We calculated the net spin moment per atom and band gap on the k-point mesh of 16 crystals that contain nickel with r2SCAN, using VASP, and the results are collected in the following table. These calculations were performed on structures relaxed earlier with PBE+U. Zero stands for any gap under 0.1 eV. Only the mean atomic mass is taken directly from the formula rather than from the calculations.

| crystal | net moment per atom (μB) | mean atomic mass (u) | gap on the k-point mesh (eV) |
|---|---|---|---|
| CsNiSiO4 (P31c) | 0.0 | 41 | 1.27 |
| SrHfNi2O6 (R-3c) | 0.2 | 48 | 0.00 |
| CaNiSi2O6 (C2/c) | 0.2 | 25 | 3.19 |
| SrNbNi4O8 (P4/m) | 0.3 | 39 | 0.00 |
| Cs4Mn3NiF12 (R-3m) | 0.3 | 49 | 2.86 |
| YCo3Ni4O12 (Im-3) | 0.1 | 35 | 0.00 |
| VZnNi4O8 (F-43m) | 0.5 | 34 | 0.00 |
| Ba2NiSe3O9 (P-1) | 0.1 | 48 | 2.73 |
| Ba5V4NiO15 (Cmmm) | 0.2 | 48 | 0.00 |
| NiAgSnO4 (Imma) | 0.1 | 50 | 0.00 |
| CsNiF3 (P6_3/mmc) | 0.4 | 50 | 3.16 |
| KNaNiF5 (C2/m) | 0.0 | 27 | 1.12 |
| Li4NiBiO6 (C2/c) | 0.1 | 33 | 0.77 |
| Ni4GeSnO8 (F-43m) | 0.0 | 40 | 1.47 |
| MgCr3Ni4O12 (Im-3) | 0.6 | 30 | 0.00 |
| K2NiHgF6 (Fm-3m) | 0.0 | 45 | 1.76 |

Within this set, the band gap on the k-point mesh does not vary in any consistent way with the net spin moment per atom. Those 3 crystals that contain caesium show a mean band gap on the k-point mesh of 2.43 eV, whereas the others show 0.85 eV.